The table lists 10 point defects in crystals that contain zinc with their distance to the site's neighbours, change in volume per atom and maximum gap near the Fermi level. I calculated all values with HSE06 in the unnamed plane-wave code.

| crystal | crystal structure | defect | mean distance to neighbours (Å) | change in volume (%) | max. gap near the Fermi level (eV) |
|---|---|---|---|---|---|
| ZnS | R3m | Si-doped, cell of 30 atoms | 2.4797 | 0.68 | 1.86 |
| TiZnO3 | R-3 | 25% Cd | 2.2851 | 3.47 | 4.81 |
| ZnAl2O4 | spinel | Ga-doped, cell of 56 atoms | 1.9765 | 0.60 | 5.85 |
| ZnSnP2 | I-42d | 25% In | 2.5530 | 4.67 | 1.27 |
| ZnO | zinc blende | 6.25% Pb | 2.3090 | 3.66 | 2.24 |
| ZnCN2 | I-42d | Hg-doped, cell of 48 atoms | 2.2571 | 2.26 | 4.14 |
| ZnTe | P6_422 | 3.7% Hg | 2.8329 | 0.71 | 1.17 |
| Sr2ZnCu2S2O2 | I4/mmm | 10% Cl | 3.0638 | 3.68 | 2.11 |
| ZnAg2I4 | Pmn2_1 | Hg-doped, cell of 28 atoms | 2.8234 | 1.36 | 2.85 |
| Zn2PN3 | Cmc2_1 | 25% Sb | 1.9527 | 5.77 | 3.23 |

As a rule, the distance to the site's neighbours is smaller where the maximum gap near the Fermi level is larger, with some exceptions. I note an exception in TiZnO3 with 25% Cd and Zn2PN3 with 25% Sb. The maximum gap near the Fermi level is 4.81 eV for TiZnO3 with 25% Cd and 3.23 eV for Zn2PN3 with 25% Sb, and the distance to the site's neighbours is 2.2851 Å and 1.9527 Å, so the distance to the site's neighbours of TiZnO3 with 25% Cd is larger. Of all entries, Sr2ZnCu2S2O2 with 10% Cl shows the largest distance to the site's neighbours, 3.0638 Å. At the other end is Zn2PN3 with 25% Sb, with 1.9527 Å.